Calculated with PBE in PySCF, the minimum direct gaps of 6 crystals of space group P4/mmm that contain oxygen are collected in the table below. Structures used here had been relaxed beforehand with PBEsol. Unlike the other columns, the mean atomic mass is taken from the formula rather than calculated.

| crystal | minimum direct gap (eV) | mean atomic mass (u) |
|---|---|---|
| BaCaHf2O6 | 4.10 | 63 |
| BaSrHf2O6 | 4.06 | 68 |
| Ba2HfTiO6 | 2.04 | 60 |
| KScSn2O6 | 2.00 | 42 |
| KYSn2O6 | 1.99 | 46 |
| SrTi2SnO6 | 1.05 | 40 |

At the top of the minimum direct gap range sits BaCaHf2O6 with 4.10 eV. At the bottom is SrTi2SnO6 with 1.05 eV. As a general tendency, a larger minimum direct gap goes with a higher mean atomic mass in this table. One exception: BaCaHf2O6 has the larger minimum direct gap (4.10 eV against 4.06 eV for BaSrHf2O6), yet its mean atomic mass (63 u) is lower than that of BaSrHf2O6 (68 u). Mean minimum direct gap: 1.68 eV for the 3 crystals that contain tin, 3.40 eV for all others.